Films that contain tin: surface energy and mean nearest-neighbour distance

We calculated the surface energy and mean nearest-neighbour distance of 13 films that contain tin. The method was SevenNet-l3i5, and the program was SevenNet.

| crystal | crystal structure | film | surface energy (J/m²) | mean nearest-neighbour distance (Å) |
|---|---|---|---|---|
| Ni3Sn(0001) | P6_3/mmc | 4.2 Å | 1.212 | 2.5436 |
| Ge2SnN4(010) | P2_1/m | 8.1 Å | 1.602 | 1.8570 |
| CuAuSn2(11-20) | P-3m1 | 8.5 Å | 0.574 | 2.6817 |
| Ni3Sn4(110) | C2/m | 7.8 Å | 0.836 | 2.5708 |
| TiFe2Sn(110) | Heusler | 10.5 Å | 1.226 | 2.5133 |
| Mg2SnO4(100) | Pbam | 7.8 Å | 1.419 | 2.0103 |
| FeRu2Sn(110) | Heusler | 8.7 Å | 1.601 | 2.5808 |
| AuSn4(110) | Ccce | 5.8 Å | 0.183 | 2.8299 |
| SnGeSiC(11-20) | R3m | 3.8 Å | 0.890 | 2.0192 |
| Sn4PbSe5(110) | I4/mmm | 9.0 Å | 0.205 | 2.9608 |
| Ti3Sn(0001) | P6_3/mmc | 7.0 Å | 1.141 | 2.8698 |
| Cu3Sn(0001) | P6_3/mmc | 4.3 Å | 0.829 | 2.6082 |
| Sn2Te5(100) | C2/m | 17.5 Å | 0.111 | 2.9301 |

The mean nearest-neighbour distance of Sn4PbSe5(110) is the largest in this set, at 2.9608 Å. At the other end, Ge2SnN4(010) has a mean nearest-neighbour distance of 1.8570 Å. Crystals with a higher surface energy tend to have a smaller mean nearest-neighbour distance. The trend is not strict. Compare FeRu2Sn(110) with SnGeSiC(11-20). The surface energy is 1.601 J/m² for FeRu2Sn(110) and 0.890 J/m² for SnGeSiC(11-20). The mean nearest-neighbour distance, however, is 2.5808 Å for FeRu2Sn(110) and 2.0192 Å for SnGeSiC(11-20), so that of FeRu2Sn(110) is larger. Another exception is found for Ti3Sn(0001) and Cu3Sn(0001). The surface energy of Ti3Sn(0001) is higher, at 1.141 J/m² compared with 0.829 J/m² for Cu3Sn(0001). Yet the mean nearest-neighbour distance of Ti3Sn(0001) is larger, at 2.8698 Å compared with 2.6082 Å. Ge2SnN4(010) and FeRu2Sn(110) are almost equal in surface energy. They are far apart in mean nearest-neighbour distance: 1.8570 Å against 2.5808 Å. Their values of surface energy are 1.602 J/m² and 1.601 J/m².